For 20 crystals that contain hafnium, we report the band gaps as obtained from calculations with PBE+rVV10L, run in VASP. The geometries come from an earlier relaxation with PBE+D3(BJ) and were kept as they were for the present calculations. Unlike the other columns, the mean atomic mass is not calculated in these runs. It is derived from the formula alone.

```
crystal,structure,band gap (eV),mean atomic mass (u)
ZrHf2TiS8,P2/m,0.31,62.7
Hf2TaSe3S3,P3m1,0.00,96.8
HfPtTe4,P2/m,0.00,147.3
Hf2TeSe2S,Pm,0.00,112.4
Hf3Sn3Te4Se2S6,P3,0.00,97.4
ZrHfS4,C2/m,0.71,66.3
ZrHfCl8,P2,3.58,55.3
HfSnSe2S2,P3m1,0.64,86.5
HfSe2,CdI2 type,0.22,112.1
HfTe5,Cmcm,0.00,136.1
HfTi2GeO8,Pmm2,2.27,39.6
HfSeS,P3m1,0.53,96.5
HfTeS,P3m1,0.00,112.7
HfSnS4,P-3m1,0.89,70.9
Hf2SeS3,P3m1,0.54,88.7
HfTaTe4,P2/m,0.00,145.0
ZrHf2S6,C2/m,0.76,71.2
Hf2TeS3,P3m1,0.00,96.8
ZrHf3S8,P2/m,0.75,73.6
Hf2Se3S,Cm,0.35,104.3
```

As a rule, though not without exceptions, the crystals whose mean atomic mass is higher are those whose band gap is smaller. An example that runs the other way is HfSnSe2S2, whose mean atomic mass of 86.5 u is higher than the 62.7 u of ZrHf2TiS8, while its band gap, 0.64 eV, is larger than the 0.31 eV found for ZrHf2TiS8. The 7 crystals that contain tellurium have a mean band gap of 0.00 eV, compared with 0.89 eV for the rest.